Calculations with r2SCAN in VASP supplied the work function, surface energy and density of states near the Fermi level shown below for 9 films that contain oxygen.

| crystal | crystal structure | film | work function (eV) | surface energy (J/m²) | DOS within 0.2 eV of the Fermi level (states/eV per atom) |
|---|---|---|---|---|---|
| NaMoO2(11-20) | R-3m | 8.5 Å | 2.3 | 1.2 | 0.347 |
| Ba6NO3F2(010) | C2/m | 11.7 Å | 2.4 | 0.4 | 0.317 |
| Ba2Cu3O5(100) | Cmmm | 4.0 Å | 3.9 | 0.8 | 0.478 |
| NbWO4(100) | Cmmm | 10.5 Å | 4.6 | 1.7 | 0.453 |
| CdO(110) | rock salt | 8.3 Å | 4.9 | 1.5 | 0.144 |
| IrO2(101) | rutile | 5.2 Å | 5.4 | 1.9 | 0.549 |
| CuO(101) | P4_2/mmc | 15.1 Å | 5.5 | 0.8 | 0.568 |
| RuO2(110) | rutile | 15.8 Å | 5.5 | 1.4 | 0.567 |
| RuO3(11-20) | P6_322 | 7.1 Å | 6.8 | 0.7 | 0.557 |

As a rule, though not without exceptions, the crystals whose work function is larger also have the higher density of states near the Fermi level. One exception is CdO(110): its work function of 4.9 eV is larger than the 2.3 eV of NaMoO2(11-20), but its density of states near the Fermi level, 0.144 states/eV per atom, is lower than that of NaMoO2(11-20), 0.347 states/eV per atom. In this table the highest density of states near the Fermi level belongs to CuO(101) (0.568 states/eV per atom) and the lowest to CdO(110) (0.144 states/eV per atom).